# Films with (10-10) faces that contain nitrogen: mean nearest-neighbour distance, electron affinity and minimum direct gap

For 6 films with (10-10) faces that contain nitrogen I calculated the mean nearest-neighbour distance, electron affinity and minimum direct gap with r2SCAN, using VASP, and collected the results in the table below.

| crystal | crystal structure | film | mean nearest-neighbour distance (Å) | electron affinity (eV) | minimum direct gap (eV) |
|---|---|---|---|---|---|
| InN(10-10) | wurtzite | 6.2 Å | 2.07 | 4.494 | 0.775 |
| Al2Ga3SbAs3N3(10-10) | P31m | 10.3 Å | 2.08 | 3.987 | 0.796 |
| AlGa5N6(10-10) | P31m | 14.3 Å | 1.90 | 3.627 | 2.484 |
| ScGaN2(10-10) | R-3m | 3.6 Å | 1.97 | 3.302 | 1.557 |
| AlN(10-10) | wurtzite | 13.6 Å | 1.84 | 2.585 | 3.346 |
| Al2GaB3N6(10-10) | P31m | 8.6 Å | 1.59 | 2.201 | 3.118 |

On the whole, minimum direct gap and mean nearest-neighbour distance move in opposite directions here. Where the minimum direct gap is larger, the mean nearest-neighbour distance is usually smaller. Al2Ga3SbAs3N3(10-10) and InN(10-10) go against the trend. The minimum direct gap is larger for Al2Ga3SbAs3N3(10-10) (0.796 eV versus 0.775 eV), but the mean nearest-neighbour distance of Al2Ga3SbAs3N3(10-10) (2.08 Å) is larger than that of InN(10-10) (2.07 Å). Of all the entries, Al2GaB3N6(10-10) has the smallest mean nearest-neighbour distance (1.59 Å), while Al2Ga3SbAs3N3(10-10) has the largest (2.08 Å).